Table of defect formation energy and maximum shift of a host atom for point defects in crystals that contain phosphorus

What follows is a table of defect formation energy and maximum shift of a host atom for 17 point defects in crystals that contain phosphorus, computed with VASP 6.6.1 at the PBE level.

| crystal | crystal structure | defect | defect formation energy (eV) | max. shift of a host atom (Å) |
|---|---|---|---|---|
| In6P5N | C222 | In-on-P antisite (site 3 of 3), cell of 24 atoms | 2.2 | 0.184 |
| LiFeP | P4/nmm | P vacancy, cell of 23 atoms | 3.7 | 0.130 |
| AlBPN | P3m1 | B-on-P antisite, −1% biaxial strain in the (0001) plane, cell of 36 atoms | 2.7 | 0.255 |
| Ga5InP6 | P3m1 | P-on-Ga antisite (site 4 of 5), cell of 36 atoms | 2.5 | 0.060 |
| AlGa3As3P | Amm2 | Al vacancy, cell of 31 atoms | 3.5 | 0.276 |
| Ga2AsP | P-4m2 | P-on-Ga antisite, +1% biaxial strain in the (001) plane, cell of 32 atoms | 2.4 | 0.137 |
| Ni3Sn2PCl | R3m | Sn vacancy (7-fold site), cell of 27 atoms | 1.4 | 0.156 |
| Al3Ga2As2P3 | Imm2 | P interstitial, cell of 31 atoms | 3.0 | 1.080 |
| Al5As3P2 | R3m | O interstitial, cell of 41 atoms | -2.0 | 0.393 |
| Al5GaAs5P | Pm | Ga-on-Al antisite (site 1 of 5), cell of 24 atoms | 0.3 | 0.010 |
| CaAg2P2 | I4/mmm | Ca-on-Ag antisite, cell of 25 atoms | -0.8 | 0.131 |
| AlGaIn2P4 | Pmm2 | In-on-Ga antisite, cell of 32 atoms | 0.3 | 0.144 |
| Al4GaP5 | I-4 | Al vacancy, cell of 29 atoms | 5.1 | 0.030 |
| AlGa2As2P | Imm2 | Ga-on-Al antisite, cell of 30 atoms | 0.3 | 0.010 |
| ScP | rock salt | Sc vacancy, cell of 31 atoms | 6.1 | 0.028 |
| In2AsP | R3m | P vacancy (site 2 of 2), cell of 31 atoms | 2.2 | 0.368 |
| AlGa3AsP3 | R3m | Ga vacancy (site 3 of 3), cell of 31 atoms | 4.1 | 0.103 |

In this table, the maximum shift of a host atom and the defect formation energy show no clear relation to each other. Although the maximum shift of a host atom of the P vacancy in LiFeP is close to that of the Ca-on-Ag antisite in CaAg2P2, at 0.130 Å compared with 0.131 Å, the two crystals have clearly different defect formation energies, 3.7 eV for the P vacancy in LiFeP and -0.8 eV for the Ca-on-Ag antisite in CaAg2P2.